Calculated values (LDA, SIESTA) of the volumes per atom are listed for 12 crystals that contain rhodium. The mean atomic mass follows directly from the formula and was not calculated.

| crystal | structure | mean atomic mass (u) | volume per atom (Å³) |
|---|---|---|---|
| NaRhO2 | R-3m | 39.47 | 10.33 |
| Al3Ni2Rh | P-3m1 | 50.21 | 12.00 |
| Al2RhRu | P4/mmm | 64.49 | 12.88 |
| RhSi | P2_13 | 65.50 | 12.62 |
| TiRh | CsCl type | 75.39 | 14.21 |
| YRh3B | Pm-3m | 81.69 | 14.03 |
| TaCo2Rh | P4/mmm | 100.43 | 12.21 |
| RhRu3 | Cu3Au type | 101.53 | 13.22 |
| RhRu | P4/mmm | 101.99 | 13.28 |
| TaRh | P4/mmm | 141.93 | 15.04 |
| RhW | P4/mmm | 143.38 | 14.24 |
| Au3Rh | Cu3Au type | 173.45 | 15.82 |

Of all entries, Au3Rh has the largest volume per atom and NaRhO2 the smallest: 15.82 Å³ and 10.33 Å³. Volume per atom and mean atomic mass mostly rise together: a larger volume per atom usually means a higher mean atomic mass. An exception: the volume per atom of TiRh is larger than that of RhRu3 (14.21 Å³ against 13.22 Å³), but its mean atomic mass is lower (75.39 u against 101.53 u). Another exception follows from the values. Volume per atom: Al2RhRu 12.88 Å³, TaCo2Rh 12.21 Å³. Mean atomic mass: Al2RhRu 64.49 u, TaCo2Rh 100.43 u. Thus Al2RhRu has the larger volume per atom of the two, while its mean atomic mass is lower. Though YRh3B and RhW differ little in volume per atom (14.03 Å³ against 14.24 Å³), their mean atomic masses differ clearly (81.69 u against 143.38 u).